The table below lists the band gaps of 10 crystals of space group C2/m that contain oxygen, which I calculated with PBEsol in SIESTA. Mean atomic mass is taken from the formula and is not an output of the runs.

```
crystal	mean atomic mass (u)	band gap (eV)
SnO2	50.2	0.6
AlRuBi2O6	64.2	0.0
Mn3Co3S2O4	39.1	0.0
TaMnO4	50.0	0.0
FeRuBi2O6	67.1	0.0
SiO2	20.0	5.5
Ca2As2O7	31.1	3.5
LuScAl4O8	32.6	0.0
ScAlCu2O4	32.9	2.0
GeO2	34.9	1.6
```

Down one group, with everything else fixed, the band gap goes down step by step: SiO2 5.5 eV, GeO2 1.6 eV, SnO2 0.6 eV. Sorting by band gap roughly reverses the order by mean atomic mass, since larger band gaps tend to come with lower mean atomic masses. An exception is SnO2: its band gap is larger than that of LuScAl4O8 (0.6 eV against 0.0 eV), yet its mean atomic mass is higher (50.2 u against 32.6 u). These are calculated results only. They do not show whether all the crystals can be made, and some have never existed except on paper.